Elastic constant C44, band gap and bulk modulus across crystals of three elements

We look at 18 crystals of three elements. Their elastic constant C44, band gap and bulk modulus were calculated with vdW-DF-cx. The code was SIESTA. The mean atomic mass is not a calculated result. It follows from the formula.

```
crystal          structure  C44 (GPa)  band gap (eV)  mean atomic mass (u)  bulk modulus (GPa)
MgSc3C               Pm-3m      64.48            0.0                    34                87.1
Ba3PbO               Pm-3m      28.92            0.0                   127                41.1
Ga4AsN3              P-43m      88.63            0.0                    49               118.8
LiIn2Rh            Heusler      66.77            0.0                    85                94.0
Na2MgHg           P6_3/mmc       8.68            0.0                    68                27.0
Ta2VP3                 P-6      72.75            0.0                    84               156.2
LuTlCu2            Heusler      69.19            0.0                   127               107.3
LiLuCu2            Heusler      15.46            0.0                    77                77.7
KHgCl3    cubic perovskite       7.79            0.0                    69                44.2
LiIn2Ir            Heusler      73.49            0.0                   107               111.6
HfWN2                P-6m2     162.96            0.0                    98               313.2
GaInTe2              P-6m2      11.99            0.2                   110                29.8
CsSnBr3   cubic perovskite       5.10            0.5                    98                22.0
GeSnO2                P4mm      25.01            0.6                    56                42.9
AlGa2As3             I-4m2      50.84            0.7                    65                66.8
SrMgGe        half-Heusler      11.21            0.9                    62                36.0
GaInS2                 R3m      12.07            0.9                    62                32.3
Cd2I3Cl               R-3m       5.86            1.9                   107                18.2
```

Compare elastic constant C44 and bulk modulus. In most cases, the crystal with the higher elastic constant C44 also has the higher bulk modulus. GaInS2 and KHgCl3 are one exception. The elastic constant C44 of GaInS2 is higher (12.07 GPa against 7.79 GPa). But its bulk modulus is lower (32.3 GPa against 44.2 GPa). HfWN2 has the highest bulk modulus, at 313.2 GPa. Cd2I3Cl has the lowest, at 18.2 GPa.